### Calculated density of states near the Fermi level, change in volume per atom and distance to the site's neighbours of point defects in crystals that contain oxygen

We start with a table of 8 point defects in crystals that contain oxygen. Its columns show the density of states near the Fermi level, change in volume per atom and distance to the site's neighbours, each calculated with the unnamed plane-wave code at the r2SCAN+D3(BJ) level.

```
crystal     crystal structure                      defect  DOS within 0.4 eV of the Fermi level (states/eV per atom)  change in volume (%)  mean distance to neighbours (Å)
La3AlO                  Pm-3m   S-doped, cell of 40 atoms                                                      0.654                 3.558                            2.684
BaSrTa2O6              P4/mmm  Cl-doped, cell of 40 atoms                                                      0.251                 2.721                            2.327
CaCu2O3                  Pmmn  Cl-doped, cell of 48 atoms                                                      0.260                 2.344                            2.127
CsOs2O6                 Fd-3m   N-doped, cell of 36 atoms                                                      0.505                -0.063                            1.778
Cu4O3                I4_1/amd                     8.33% N                                                      0.230                -0.491                            1.858
TaIrO4                 Pmn2_1                      25% Sb                                                      0.262                 2.709                            2.231
SnO                    P4/nmm                        5% N                                                      0.075                -1.473                            2.159
Ba3TiTa2O9              P-3m1   N-doped, cell of 45 atoms                                                      0.230                 0.026                            1.977
```

Broadly speaking, where the change in volume per atom is larger, the distance to the site's neighbours is larger as well. Compared with SnO with 5% N, N-doped CsOs2O6 has the larger change in volume per atom (-0.063 % against -1.473 %), yet its distance to the site's neighbours of 1.778 Å is smaller than the 2.159 Å of SnO with 5% N. The distance to the site's neighbours ranges from 1.778 Å for N-doped CsOs2O6 up to 2.684 Å for S-doped La3AlO.